Calculations with revPBE in GPAW provided the minimum direct gaps for the 11 crystals of three elements in the following table. Geometries come from an earlier relaxation with LDA. From the formula alone follows the mean atomic mass, so this column is not a calculated result.

\begin{tabular}{lrr}
\hline
crystal & minimum direct gap (eV) & mean atomic mass (u) \\
\hline
Al2InAs3 (I-4m2) & 1.32 & 65.59 \\
NiSi3P4 (I-42m) & 0.52 & 33.36 \\
Cu2BrCl (R-3m) & 0.38 & 60.61 \\
LiGaO2 (P4/mmm) & 1.62 & 27.17 \\
GaIn3N4 (P6\_3mc) & 0.28 & 58.78 \\
Li2BrCl (R-3m) & 5.57 & 32.31 \\
LiGaO2 (Pna2\_1) & 3.75 & 27.17 \\
Ge2TeS (Cm) & 0.42 & 76.23 \\
Ag2BrCl (R-3m) & 0.81 & 82.77 \\
B3SbAs2 (Imm2) & 1.37 & 50.67 \\
Ga7InP8 (P3m1) & 1.09 & 53.17 \\
\hline
\end{tabular}

Crystals with a higher mean atomic mass mostly have a smaller minimum direct gap. For Ag2BrCl and GaIn3N4, the tendency is reversed. Although Ag2BrCl has the higher mean atomic mass (82.77 u against 58.78 u), its minimum direct gap of 0.81 eV is larger than that of GaIn3N4, 0.28 eV. Al2InAs3 and NiSi3P4 also depart from the tendency. The mean atomic mass of Al2InAs3 is higher (65.59 u versus 33.36 u), but its minimum direct gap of 1.32 eV is larger than the 0.52 eV of NiSi3P4. A mean minimum direct gap of 3.65 eV holds for the 3 crystals that contain lithium, against 0.77 eV for all others.